**Calculated mean nearest-neighbour distance and formation energy of crystals that contain silicon**

This table contains mean nearest-neighbour distance and formation energy of 10 crystals that contain silicon, computed at the PET-OMAD-S level with UPET.

```
crystal       structure  mean nearest-neighbour distance (Å)  formation energy (eV/atom)
Pd3Pt5Si4Ge4         Cm                                 2.45                       −0.62
AlAgSiTe2Se2         C2                                 2.44                       −0.33
NbVSiC              R3m                                 2.20                       −0.51
GaSi              I-4m2                                 2.58                        0.19
Mg6SiSn2           Immm                                 2.79                       −0.19
La2Ru6Si3Ge       P-6m2                                 2.55                       −0.58
Ga4SiSn3          I-42m                                 2.66                        0.08
SrCd2Si2          P-3m1                                 2.75                       −0.03
ZrSi4GeN8          C2/m                                 1.85                       −0.85
Pt2SiSn          Pmc2_1                                 2.44                       −0.56
```

- Of the listed crystals, Mg6SiSn2 has the largest mean nearest-neighbour distance, at 2.79 Å, and ZrSi4GeN8 the smallest, at 1.85 Å.
- In general, the mean nearest-neighbour distance is larger where the formation energy is higher.
- An exception is seen for NbVSiC and Pd3Pt5Si4Ge4: NbVSiC has the higher formation energy of the two (−0.51 eV/atom against −0.62 eV/atom), yet its mean nearest-neighbour distance is smaller (2.20 Å against 2.45 Å).